## Calculated Fermi velocities of crystals of space group P6/mmm

The table lists the Fermi velocities of 11 crystals of space group P6/mmm, as calculated with r2SCAN in VASP. All calculations use crystal structures that had previously been relaxed with PBEsol. Unlike the other columns, the mean atomic mass is not calculated but taken from the formula.

```
crystal	mean Fermi velocity (×10⁵ m/s)	mean atomic mass (u)
Si2Sn	11.70	58.29
WB2	7.89	68.49
CaGa2	7.70	59.84
BaAu2	7.37	177.09
SrAl2	6.85	47.19
YB2	6.63	36.84
LaCu2	5.70	88.67
MnB2	4.65	25.52
NbAl2	4.38	48.96
TaAl2	4.08	78.30
Ti	2.38	47.87
```

In this set of crystals, the Fermi velocity does not follow the mean atomic mass in any recognizable way. Of all crystals listed, Si2Sn has the highest Fermi velocity (11.70 ×10⁵ m/s), while Ti has the lowest (2.38 ×10⁵ m/s).